For 13 crystals of space group Imm2, the minimum direct gaps were calculated with WC, using FLEUR, and are given in the following table. The crystal structures had previously been relaxed with PBEsol. The column of mean atomic masses does not derive from the calculations. It follows from the composition given by the formula.

```
crystal    minimum direct gap (eV)  mean atomic mass (u)
AlGaInSb3                     0.15                 96.13
AlGa2Sb3                      0.40                 88.62
GaIn2AsP2                     0.46                 72.71
AlIn2N3                       0.53                 49.77
YScInN3                       1.47                 48.45
Zn3SnO4                       1.90                 47.36
Si5Sn                         0.48                 43.19
BaSrTi2O6                     2.00                 41.67
Al2GaP3                       1.78                 36.10
Si5Ge                         0.93                 35.51
AlGa2N3                       2.42                 34.74
YScAlN3                       1.04                 33.81
SrCaTi2O6                     2.29                 31.94
```

A higher mean atomic mass goes, as a rule, with a smaller minimum direct gap. The tendency does not hold for Zn3SnO4 and Si5Ge. With a mean atomic mass of 47.36 u, Zn3SnO4 exceeds Si5Ge (35.51 u), but the minimum direct gap of Zn3SnO4, 1.90 eV, is larger than that of Si5Ge, 0.93 eV. With respect to the minimum direct gap, the extremes are AlGa2N3 at 2.42 eV and AlGaInSb3 at 0.15 eV.

Whether each of these crystals can be synthesized is not decided by such calculations, and some are known only as computed structures.